### Results on volume per atom and maximum zone-centre phonon frequency without LO shift for crystals of space group I-42m

For 8 crystals of space group I-42m, volume per atom and maximum zone-centre phonon frequency without LO shift were calculated with VASP 6.6.1 at the PBEsol level, and the results are collected below. The column of mean atomic masses follows from each formula and needs no calculation.

```
crystal     volume per atom (Å³)  mean atomic mass (u)  max. phonon at Γ, no LO shift (cm⁻¹)
GaAg2BiS4                 23.767                  77.8                                321.18
ZrHf2GeO8                 10.706                  54.1                                738.89
Ga4Sb3As                  27.019                  89.9                                239.56
In4GeBi2Te                35.044                 134.7                                214.36
BeAg2GeS4                 19.185                  53.2                                559.33
B4Sb3As                   16.768                  60.4                                651.75
CdCu2SnS4                 20.756                  60.8                                338.46
MgIn2Se4                  27.747                  81.4                                282.66
```

Ranked by maximum zone-centre phonon frequency without LO shift, ZrHf2GeO8 stands at the top with 738.89 cm⁻¹ and In4GeBi2Te at the bottom with 214.36 cm⁻¹. Where the maximum zone-centre phonon frequency without LO shift is higher, the volume per atom is usually smaller. For MgIn2Se4 and Ga4Sb3As, things go the other way: MgIn2Se4 leads in maximum zone-centre phonon frequency without LO shift with 282.66 cm⁻¹ against 239.56 cm⁻¹, but its volume per atom is larger, at 27.747 Å³ compared with 27.019 Å³.